# Crystals of space group Immm and their calculated volume per atom, formation energy and density

For 10 crystals of space group Immm, the volume per atom, formation energy and density given in the table were obtained from SevenNet-0 calculations performed with SevenNet 0.13.0. Unlike the other columns, the mean atomic mass was obtained from the formula rather than from the calculations.

| crystal | volume per atom (Å³) | mean atomic mass (u) | formation energy (eV/atom) | density (g/cm³) |
|---|---|---|---|---|
| Ti3SiO8 | 9.96 | 25.0 | -2.92 | 4.166 |
| Sc4AlN5 | 10.90 | 27.7 | -1.77 | 4.219 |
| ZrTi3O8 | 11.37 | 30.2 | -3.11 | 4.416 |
| Na3Ag2F5 | 14.36 | 38.0 | -2.00 | 4.391 |
| Ti2Nb3CN4 | 10.55 | 44.2 | -1.17 | 6.965 |
| Zr2Nb3CN4 | 11.73 | 52.9 | -1.13 | 7.491 |
| Co2NiCu2 | 11.24 | 60.7 | 0.08 | 8.970 |
| Hf2Nb3CN4 | 11.53 | 70.4 | -1.18 | 10.139 |
| CuBiO2 | 16.94 | 76.1 | -0.92 | 7.463 |
| Sr3LaBi2 | 39.21 | 136.6 | -0.76 | 5.787 |

Of all entries, Co2NiCu2 shows the highest formation energy, 0.08 eV/atom, and ZrTi3O8 the lowest, -3.11 eV/atom. Across the table, the formation energy generally follows the mean atomic mass: where the mean atomic mass is higher, the formation energy is usually higher too. This trend does not hold for every pair, however. Of Hf2Nb3CN4 and Zr2Nb3CN4, Hf2Nb3CN4 has the higher mean atomic mass (70.4 u against 52.9 u), yet its formation energy (-1.18 eV/atom) is lower than that of Zr2Nb3CN4 (-1.13 eV/atom). Another case of this kind is CuBiO2, whose mean atomic mass of 76.1 u exceeds the 60.7 u of Co2NiCu2, yet whose formation energy of -0.92 eV/atom is lower than the corresponding 0.08 eV/atom. Some of these crystals exist only on paper, and calculations of this kind cannot show whether all of them can be made.